Crystals of space group C2/m: band gap on the k-point mesh, volume per atom and maximum atomic spin moment

The entries in the table are the band gap on the k-point mesh, volume per atom and maximum atomic spin moment of 7 crystals of space group C2/m, computed with PBE+U in VASP. Zero stands for any gap under 0.1 eV. The mean atomic mass is simply obtained from the formula, whereas the other values come from the calculations.

| crystal | mean atomic mass (u) | gap on the k-point mesh (eV) | volume per atom (Å³) | max. spin moment of an atom (μB) |
|---|---|---|---|---|
| Na2VMnO4 | 26.98 | 0.89 | 11.35 | 4.55 |
| RbLiMnO2 | 35.87 | 2.02 | 15.10 | 4.46 |
| Na3Cr2FeO6 | 27.07 | 2.36 | 10.81 | 4.27 |
| Ti4Mn2O9F2 | 28.43 | 2.40 | 12.48 | 4.64 |
| Na2NiF5 | 24.96 | 2.43 | 12.85 | 2.30 |
| K2Ta4Co2O13 | 53.71 | 2.72 | 14.33 | 2.73 |
| K2Ta4Ni2O13 | 53.68 | 3.06 | 14.05 | 1.80 |

The maximum atomic spin moment ranges from 1.80 μB for K2Ta4Ni2O13 to 4.64 μB for Ti4Mn2O9F2. There is a general tendency in the table for the band gap on the k-point mesh to be smaller when the maximum atomic spin moment is larger. The trend does not hold for Ti4Mn2O9F2 and RbLiMnO2. With 4.64 μB, Ti4Mn2O9F2 has the larger maximum atomic spin moment (against 4.46 μB for RbLiMnO2), but its band gap on the k-point mesh is larger: 2.40 eV against 2.02 eV.

A calculation of this kind does not establish that a crystal can be made, and some of the crystals considered here exist only on paper.